For 12 crystals of space group P-3m1, the table gives the mean nearest-neighbour distance, density of states near the Fermi level and density as calculated with LDA in SIESTA 5.4.2. No calculation is needed for the mean atomic mass, which follows from the formula.

```
crystal    mean nearest-neighbour distance (Å)  DOS within 0.2 eV of the Fermi level (states/eV per atom)  density (g/cm³)  mean atomic mass (u)
IrRu                                    2.6374                                                        0.9            18.01                   147
AlBSb2                                  2.2891                                                        0.4             5.32                    70
NbSeS                                   2.4949                                                        0.9             5.73                    68
Ti3AgSe6                                2.5636                                                        0.5             6.05                    73
VSnSe4                                  2.6084                                                        0.5             6.08                    81
In2SeS2                                 2.5044                                                        0.5             4.82                    75
LiTi3Se6                                2.5456                                                        0.4             5.37                    62
PdReTe4                                 2.6835                                                        0.9             9.14                   134
CaLi2SiO4                               1.9172                                                        0.1             2.85                    18
ZrCu2P2                                 2.3432                                                        0.1             6.30                    56
VMoC2                                   2.1162                                                        0.7             7.40                    43
PdRu                                    2.6362                                                        1.3            12.59                   104
```

The mean nearest-neighbour distance of PdReTe4, 2.6835 Å, is the largest in the table, and that of CaLi2SiO4, 1.9172 Å, is the smallest. Crystals with a larger mean nearest-neighbour distance tend to have a higher mean atomic mass as well. A counterexample is LiTi3Se6, whose mean nearest-neighbour distance of 2.5456 Å is larger than the 2.2891 Å of AlBSb2, while its mean atomic mass, 62 u, is lower than the 70 u found for AlBSb2. IrRu and VSnSe4 have nearly the same mean nearest-neighbour distance, 2.6374 Å and 2.6084 Å, but clearly different values of mean atomic mass, 147 u and 81 u.